Comparing defect formation energy and maximum gap near the Fermi level across point defects in crystals that contain oxygen

The table lists the defect formation energy and maximum gap near the Fermi level of 9 point defects in crystals that contain oxygen. We calculate all values with PBEsol in GPAW.

| crystal | crystal structure | defect | defect formation energy (eV) | max. gap near the Fermi level (eV) |
|---|---|---|---|---|
| Mg2ZnO3 | C2/m | O vacancy (site 2 of 4), cell of 23 atoms | 5.955 | 1.748 |
| ScAl3O6 | P-3m1 | Al-on-Sc antisite, cell of 40 atoms | 1.560 | 3.494 |
| TeSO6 | R-3 | S vacancy, cell of 31 atoms | 10.758 | 0.877 |
| MgZn3O4 | I-42m | Mg-on-Zn antisite (site 1 of 2), +2.4% biaxial strain in the (001) plane, cell of 32 atoms | -2.362 | 1.319 |
| InBiO3 | R32 | Bi-on-In antisite, cell of 30 atoms | 0.887 | 1.881 |
| SnO2 | P4_2/mnm | F interstitial, cell of 25 atoms | 1.167 | 0.506 |
| Mg2SiGeO6 | R3 | Si-on-Mg antisite (site 2 of 2), cell of 40 atoms | 5.719 | 3.009 |
| Bi2SeO2 | I4/mmm | Se interstitial, cell of 26 atoms | 2.279 | 0.645 |
| YTaO4 | P2/c | Ta-on-Y antisite, cell of 24 atoms | 5.794 | 2.931 |

Sorting the crystals by maximum gap near the Fermi level does not bring the defect formation energy into any clear order. At 3.494 eV, the maximum gap near the Fermi level of the Al-on-Sc antisite in ScAl3O6 is the largest maximum gap near the Fermi level in the table. The smallest maximum gap near the Fermi level belongs to the F interstitial in SnO2, with 0.506 eV. Each defect is neutral, and its energy refers to exchange of atoms with the pure elements.